Crystals of four elements and their calculated elastic constant C13 and shear modulus

PET-OMAD-S calculations with UPET 0.3.1 were performed for 9 crystals of four elements, and the resulting elastic constant C13 and shear modulus are given in the table.

| crystal | structure | C13 (GPa) | shear modulus (GPa) |
|---|---|---|---|
| CsKMgTe2 | P-4m2 | 15.05 | 7 |
| In8Sb4AsP3 | P3m1 | 27.15 | 21 |
| Sr2TlCdHg4 | R-3m | 28.50 | 9 |
| Mg4TeSe2S | P3m1 | 32.22 | 11 |
| Al3Ga2In2Sb7 | I-4m2 | 35.52 | 24 |
| La2Sc2SiPb | I4mm | 37.71 | 21 |
| MgSnPbSe3 | P3m1 | 43.28 | 25 |
| TaSi3Ge3C | P3m1 | 52.37 | 44 |
| Si3GeSnC3 | R3m | 81.88 | 79 |

The elastic constants C13 range from 15.05 GPa for CsKMgTe2 to 81.88 GPa for Si3GeSnC3. A higher elastic constant C13 is generally accompanied by a higher shear modulus, although the trend is not strict. An exception is provided by Mg4TeSe2S and In8Sb4AsP3: Mg4TeSe2S has the higher elastic constant C13 (32.22 GPa against 27.15 GPa), yet its shear modulus is lower (11 GPa against 21 GPa). Averaged over the 3 crystals that contain silicon, the elastic constant C13 amounts to 57.32 GPa. The average over the rest of the table is 30.29 GPa.